For 15 crystals of the CsCl type, the mean nearest-neighbour distance, density of states near the Fermi level and Fermi velocity were calculated with HSE06, using VASP. The values are collected below. The mean atomic mass needs no calculation of the crystal. It is fixed by the chemical formula.

```
crystal  mean atomic mass (u)  mean nearest-neighbour distance (Å)  DOS within 0.2 eV of the Fermi level (states/eV per atom)  mean Fermi velocity (×10⁵ m/s)
AuPt                    196.0                                2.770                                                        0.5                             6.8
AuSn                    157.8                                3.050                                                        0.4                            14.9
SnTe                    123.2                                3.346                                                        0.5                             8.5
GaRu                     85.4                                2.594                                                        0.5                             8.2
CuPd                     85.0                                2.599                                                        0.2                            10.4
TiPt                    121.5                                2.734                                                        0.9                             5.4
AgRu                    104.5                                2.702                                                        0.8                             6.7
TiSi                     38.0                                2.672                                                        1.0                             3.4
NbPt                    144.0                                2.790                                                        1.0                             5.8
CdO                      64.2                                2.508                                                        0.2                             1.4
AlRu                     64.0                                2.573                                                        0.5                             9.1
TaPt                    188.0                                2.791                                                        1.0                             5.5
AuPd                    151.7                                2.769                                                        0.4                             7.0
PtRu                    148.1                                2.661                                                        0.8                             6.8
MnSi                     41.5                                2.379                                                        0.6                             6.2
```

The largest mean nearest-neighbour distance in the set belongs to SnTe at 3.346 Å, the smallest to MnSi at 2.379 Å. The mean atomic mass and the mean nearest-neighbour distance tend to go together. A higher mean atomic mass usually comes with a larger mean nearest-neighbour distance.

This does not hold for AuPt against SnTe. With 196.0 u its mean atomic mass is higher than the 123.2 u of SnTe, but its mean nearest-neighbour distance is smaller: 2.770 Å compared with 3.346 Å. The tendency also breaks for GaRu and TiSi. The mean atomic mass is higher for GaRu (85.4 u) than for TiSi (38.0 u), yet the mean nearest-neighbour distance is smaller for GaRu (2.594 Å) than for TiSi (2.672 Å).